For 8 point defects in crystals that contain silicon I computed maximum atomic spin moment and maximum gap near the Fermi level at the revPBE level in GPAW 26.7.0. The table gives the values. All structures used here had first been relaxed with PBE.

```
crystal,crystal structure,defect,max. spin moment of an atom (μB),max. gap near the Fermi level (eV)
MgSiN2,Pna2_1,25% B,0.095,3.77
LuScSi2O7,C2,"F-doped, cell of 33 atoms",0.312,4.72
TiSiO4,Pnc2,"Ti vacancy, cell of 23 atoms",0.422,1.68
Si3N4,P31c,"S-doped, cell of 28 atoms",0.131,3.37
SiO2,C2,"P-doped, cell of 24 atoms",0.314,2.91
Hf2SiGeO8,I-4,"Ta-doped, cell of 24 atoms",0.713,3.14
MgSiP2,I-42d,"Si-on-P antisite, cell of 32 atoms",0.191,0.64
SnSiO4,P2,8.33% N,0.285,1.76
```

In this table, knowing the maximum atomic spin moment of a crystal tells me little about its maximum gap near the Fermi level. A pair with similar maximum atomic spin moment but distinct maximum gap near the Fermi level is F-doped LuScSi2O7 (0.312 μB, 4.72 eV) and P-doped SiO2 (0.314 μB, 2.91 eV).